The table lists 10 point defects in crystals that contain sulfur together with their distance to the site's neighbours and change in volume per atom. All values were calculated with PBE+D3(BJ) in VASP 6.6.1.

| crystal | crystal structure | defect | mean distance to neighbours (Å) | change in volume (%) |
|---|---|---|---|---|
| Ti2Se3S | P3m1 | W-doped, cell of 24 atoms | 2.536 | −1.2 |
| HfSeS | P3m1 | Te-doped, cell of 36 atoms | 2.868 | 2.1 |
| ZrSnS4 | P3m1 | 2.78% Sb | 3.010 | 0.4 |
| VWS4 | P-6m2 | 6.25% As | 2.503 | 0.2 |
| MoSeS | P-6m2 | 25% P | 2.434 | −1.3 |
| HfTiS4 | P-3m1 | 11.1% Sb | 2.565 | 0.5 |
| Hf2Te2SeS | P3m1 | N-doped, cell of 24 atoms | 2.066 | −1.9 |
| Nb2Mo2Se7S | P3m1 | 25% Sb | 2.713 | 2.1 |
| WMoSeS3 | P3m1 | 16.7% Nb | 2.495 | 0.4 |
| Sb2S3 | C2/m | Br-doped, cell of 30 atoms | 2.996 | 0.5 |

Compare the columns for change in volume per atom and distance to the site's neighbours. Where the change in volume per atom is larger, the distance to the site's neighbours is mostly larger too. Nb2Mo2Se7S with 25% Sb and ZrSnS4 with 2.78% Sb go against this tendency. Nb2Mo2Se7S with 25% Sb has the larger change in volume per atom of the two (2.1 % and 0.4 %), but its distance to the site's neighbours of 2.713 Å is smaller than that of ZrSnS4 with 2.78% Sb, which is 3.010 Å. Likewise, compare WMoSeS3 with 16.7% Nb with W-doped Ti2Se3S. The change in volume per atom is larger for WMoSeS3 with 16.7% Nb, at 0.4 % rather than −1.2 %. The distance to the site's neighbours does not follow this order. It is smaller for WMoSeS3 with 16.7% Nb, 2.495 Å against 2.536 Å.